The following table collects calculated ionisation energy, electron affinity and minimum direct gap for 16 films with (010) faces that contain oxygen. We obtain them with LDA in SIESTA 5.4.2. The crystal structures come from an earlier relaxation with PBEsol.

| crystal | crystal structure | film | ionisation energy (eV) | electron affinity (eV) | minimum direct gap (eV) |
|---|---|---|---|---|---|
| HfO2(010) | P2_1/c | 10.3 Å | 3.787 | 1.59 | 2.2 |
| Na2SO4(010) | Fddd | 12.2 Å | 6.510 | 2.20 | 4.3 |
| ZrHfO4(010) | P2_1/m | 5.4 Å | 5.957 | 3.01 | 2.9 |
| YTaO4(010) | P2/c | 10.8 Å | 7.802 | 3.80 | 4.1 |
| ZrO2(010) | Pca2_1 | 10.1 Å | 7.171 | 3.94 | 3.3 |
| MgZn3O4(010) | Cm | 6.5 Å | 6.229 | 4.25 | 2.0 |
| HfZn2SnO6(010) | P2_1/c | 10.7 Å | 6.369 | 4.57 | 1.8 |
| HfTiO4(010) | Pc | 4.9 Å | 7.975 | 4.62 | 3.4 |
| NbAlO4(010) | Pnc2 | 9.2 Å | 7.478 | 4.74 | 2.7 |
| AuBiO3(010) | Ama2 | 13.2 Å | 5.684 | 4.99 | 1.0 |
| Ta2O5(010) | Pmmn | 13.0 Å | 5.786 | 5.04 | 1.8 |
| Ge2N2O(010) | Cmc2_1 | 11.6 Å | 6.792 | 5.04 | 1.7 |
| Cd2SnO4(010) | Pbam | 5.0 Å | 5.960 | 5.08 | 0.9 |
| SiO2(010) | Cc | 13.1 Å | 6.786 | 5.32 | 1.5 |
| NbVO5(010) | Cm | 7.4 Å | 7.200 | 5.36 | 1.9 |
| HfSnO4(010) | Cmmm | 13.6 Å | 7.555 | 5.99 | 1.7 |

- Of all entries, Na2SO4(010) has the largest minimum direct gap, at 4.3 eV, and Cd2SnO4(010) the smallest minimum direct gap, at 0.9 eV.
- Crystals with a larger minimum direct gap mostly have a smaller electron affinity.
- The tendency does not hold for NbVO5(010) and AuBiO3(010). Although NbVO5(010) has a larger minimum direct gap (1.9 eV against 1.0 eV), its electron affinity is larger than that of AuBiO3(010) (5.36 eV against 4.99 eV).
- Compare HfTiO4(010) with HfO2(010) as well. Here the larger minimum direct gap belongs to HfTiO4(010) (3.4 eV, while HfO2(010) has 2.2 eV), and still HfTiO4(010) shows a larger electron affinity, namely 4.62 eV against 1.59 eV.
- On average, the minimum direct gap is 1.5 eV for the 3 crystals that contain tin and 2.5 eV for the rest.